Calculated density of states near the Fermi level, formation energy and lattice parameter a of crystals of space group Pm-3n that contain tungsten

We calculated the density of states near the Fermi level, formation energy and lattice parameter a of 8 crystals of space group Pm-3n that contain tungsten with PBEsol, using VASP 6.6.1, and collected the results in this table.

```
crystal	DOS within 0.2 eV of the Fermi level (states/eV per atom)	formation energy (eV/atom)	a (Å)
GaW3	0.38	0.03	4.95
TaW3	0.66	0.12	5.09
TcW3	0.86	0.06	4.98
RuW3	1.04	0.09	4.96
W3Mo	0.35	0.11	5.03
PtW3	0.90	0.00	4.99
ReW3	0.85	0.03	5.00
AlW3	0.41	-0.07	4.96
```

RuW3 comes out on top for density of states near the Fermi level with 1.04 states/eV per atom, while W3Mo sits at the bottom with 0.35 states/eV per atom. The lattice parameter a doesn't follow the density of states near the Fermi level in any obvious pattern across this table.